Films that contain germanium and their calculated mean nearest-neighbour distance and surface energy

For each of 14 films that contain germanium, the workflow calculated the mean nearest-neighbour distance and surface energy with SevenNet-l3i5, using SevenNet. The results are collected in the following table.

```
crystal          crystal structure    film  mean nearest-neighbour distance (Å)  surface energy (J/m²)
CoNiSiGe(001)                 P2_1  13.6 Å                                 2.34                  0.774
FeGe(001)                    P2_13   4.7 Å                                 2.39                  0.937
SrCaGe(001)                   Pnma   4.6 Å                                 3.02                  0.313
NiPtGe2(100)                Pmn2_1   5.4 Å                                 2.41                  1.031
GeO2(100)                   rutile   9.0 Å                                 1.87                  0.787
Pd2SiGe(100)                Pmn2_1   5.1 Å                                 2.47                  0.979
Ni2SiGe(010)                P2_1/m   3.4 Å                                 2.25                  0.962
CdGeN2(11-20)                  R3m  10.0 Å                                 1.93                  0.462
Ni3Ge(111)              Cu3Au type   4.1 Å                                 2.49                  1.492
CoGe(100)                     C2/m   5.7 Å                                 2.36                  1.577
Co4SiGe(010)                P2_1/m   5.6 Å                                 2.36                  2.011
Co3Ge2(11-20)                P-6m2   5.8 Å                                 2.37                  1.362
WSiGe(110)                    I4mm   4.6 Å                                 2.63                  1.109
ZrCo6Ge6(10-11)             P6/mmm  11.5 Å                                 2.42                  1.276
```

Within this set of crystals, the surface energy does not depend on the mean nearest-neighbour distance in any evident manner. A similar mean nearest-neighbour distance, 2.34 Å for CoNiSiGe(001) and 2.36 Å for Co4SiGe(010), does not lead to a similar surface energy here: the values are 0.774 J/m² and 2.011 J/m².